This report covers 12 crystals that contain zirconium. Their densities of states near the Fermi level were obtained from PBEsol calculations carried out with FLEUR. The crystal structures were relaxed beforehand with r2SCAN, a different method from the one used for these values. The mean atomic mass is not a calculated property here. It is taken straight from the composition given by the formula.

| crystal | structure | mean atomic mass (u) | DOS within 0.2 eV of the Fermi level (states/eV per atom) |
|---|---|---|---|
| ZrRu2Si2 | I4/mmm | 69.91 | 0.411 |
| ZrMoCN | R3m | 53.30 | 0.383 |
| Zr6FeTeS | P-6 | 84.76 | 0.862 |
| ZrCuSiAs | P4/nmm | 64.44 | 0.187 |
| ZrNbC2 | R-3m | 52.04 | 0.324 |
| Zr3Hf2CN4 | R-3m | 69.87 | 0.324 |
| ZrNbN2 | R-3m | 53.04 | 0.367 |
| ZrNbCN | R3m | 52.54 | 0.337 |
| Zr3Al3Cu2Pt | P-62m | 75.20 | 0.518 |
| Zr2GaC | P6_3/mmc | 66.05 | 0.371 |
| YZrN2 | R-3m | 52.04 | 0.239 |
| ZrC | rock salt | 51.62 | 0.155 |

Sorted from the highest density of states near the Fermi level to the lowest density of states near the Fermi level, the list starts with Zr6FeTeS at 0.862 states/eV per atom and ends with ZrC at 0.155 states/eV per atom. The mean atomic mass and the density of states near the Fermi level broadly move together here. Where the mean atomic mass is higher, the density of states near the Fermi level is mostly higher too. An example that breaks the trend is ZrCuSiAs, which has a higher mean atomic mass than ZrNbCN (64.44 u and 52.54 u) but a density of states near the Fermi level that is lower (0.187 states/eV per atom and 0.337 states/eV per atom).